Calculation results for crystals that contain oxygen, band gap and maximum atomic spin moment

Calculations with HSE06 in VASP gave the band gap and maximum atomic spin moment of 10 crystals that contain oxygen. These values are collected in the table. The crystal structures were relaxed beforehand with PBE. The mean atomic mass is not a calculated result. It follows from the formula.

| crystal | structure | band gap (eV) | mean atomic mass (u) | max. spin moment of an atom (μB) |
|---|---|---|---|---|
| BaVO3 | cubic perovskite | 0.000 | 47.25 | 1.15 |
| LiLaRu2O6 | P4/mmm | 0.000 | 44.40 | 1.39 |
| CaRuO3 | I4/mcm | 0.000 | 37.83 | 1.46 |
| BaMnO3 | P6_3/mmc | 2.877 | 48.05 | 2.98 |
| Ba2MnHgO4 | P4/mmm | 1.579 | 74.27 | 2.99 |
| MnNiO3 | R-3 | 2.520 | 32.33 | 3.13 |
| LiFeAsO4 | Pnma | 2.441 | 28.81 | 3.71 |
| LiMnO2 | P-1 | 3.630 | 23.47 | 3.71 |
| LiMnPO4 | I-4 | 4.926 | 22.41 | 4.57 |
| LaGdO3 | P3m1 | 5.533 | 68.83 | 6.85 |

The maximum atomic spin moment tends to follow the band gap. It is mostly larger where the band gap is larger. BaMnO3 is an exception. Its band gap is larger than that of LiFeAsO4, 2.877 eV against 2.441 eV. Yet its maximum atomic spin moment is smaller, 2.98 μB against 3.71 μB.